Density, longitudinal speed of sound, Debye temperature and Young's modulus for a set of crystals of space group C2/m

The table lists density, longitudinal speed of sound, Debye temperature and Young's modulus for 15 crystals of space group C2/m. All values were calculated with MACE-MPA-0 in MACE.

```
crystal     density (g/cm³)  longitudinal speed of sound (km/s)  elastic Debye temperature (K)  Young's modulus (GPa)
Co3Pd                   9.6                               5.633                         447.88                  238.4
Hf5NbN6                12.8                               5.837                         447.91                  310.8
ZrHfTiN3                8.8                               6.993                         570.77                  337.0
Ti2W3Si4                9.7                               5.644                         366.97                  187.1
Li3V2SbO6               4.4                               5.718                         434.39                   96.5
HfGeO4                  6.7                               5.183                         295.29                   79.8
Al3InO6                 4.4                               7.589                         638.55                  204.4
Pd2W3Si4               11.4                               5.170                         299.10                  147.2
WGeSn                  12.1                               4.763                         333.60                  209.3
ZnNi2Pt3               15.5                               4.403                         304.41                  196.9
HfPtSn2Se8              6.4                               2.632                         160.62                   34.5
Sr2HfRuO6               6.9                               5.755                         393.88                  143.9
Zn3CoF8                 4.6                               5.696                         418.29                  101.7
Fe3Ni2Pt               10.8                               5.082                         376.89                  194.0
Ti6CN5                  5.3                               9.858                         922.95                  458.9
```

On the whole, longitudinal speed of sound follows Debye temperature: where the Debye temperature is higher, the longitudinal speed of sound tends to be higher. Compare Co3Pd with Sr2HfRuO6. Co3Pd has the higher Debye temperature, 447.88 K against 393.88 K, and still its longitudinal speed of sound of 5.633 km/s is lower than the 5.755 km/s of Sr2HfRuO6. The tendency also fails for WGeSn and HfGeO4. Although WGeSn has the higher Debye temperature of the two (333.60 K versus 295.29 K), its longitudinal speed of sound is lower: 4.763 km/s against 5.183 km/s.